Below are 9 crystals that contain iron with their degree of spin polarisation near the Fermi level and mean nearest-neighbour distance. The values come from PBEsol calculations in Quantum ESPRESSO. Unlike the other columns, the mean atomic mass comes directly from the formula.

\begin{tabular}{lrrrr}
\hline
crystal & structure & mean atomic mass (u) & degree of spin polarisation (\%) & mean nearest-neighbour distance (Å) \\
\hline
FeHO2 & Pmn2\_1 & 22 & 100 & 1.35 \\
BaSc2FeO6 & R-3 & 38 & 100 & 2.00 \\
Mg2FeF6 & Fm-3m & 24 & 93 & 2.08 \\
NaFeF3 & Cmcm & 27 & 100 & 2.11 \\
Ba2FeF6 & I4/mmm & 49 & 100 & 2.27 \\
Fe2Co2Ni & I4mm & 58 & 76 & 2.40 \\
Fe3Co2Pt & P4/mmm & 80 & 54 & 2.46 \\
MnFeNi5Pt & Pmm2 & 75 & 26 & 2.48 \\
FeW3 & Fm-3m & 152 & 21 & 2.67 \\
\hline
\end{tabular}

On the whole, the degree of spin polarisation near the Fermi level is lower where the mean nearest-neighbour distance is larger. Ba2FeF6 and Mg2FeF6 go against this: Ba2FeF6 has the larger mean nearest-neighbour distance (2.27 Å against 2.08 Å), yet its degree of spin polarisation near the Fermi level is higher (100 % against 93 %). For the 3 crystals that contain fluorine, the mean degree of spin polarisation near the Fermi level is 98 %. The remaining crystals give 63 %.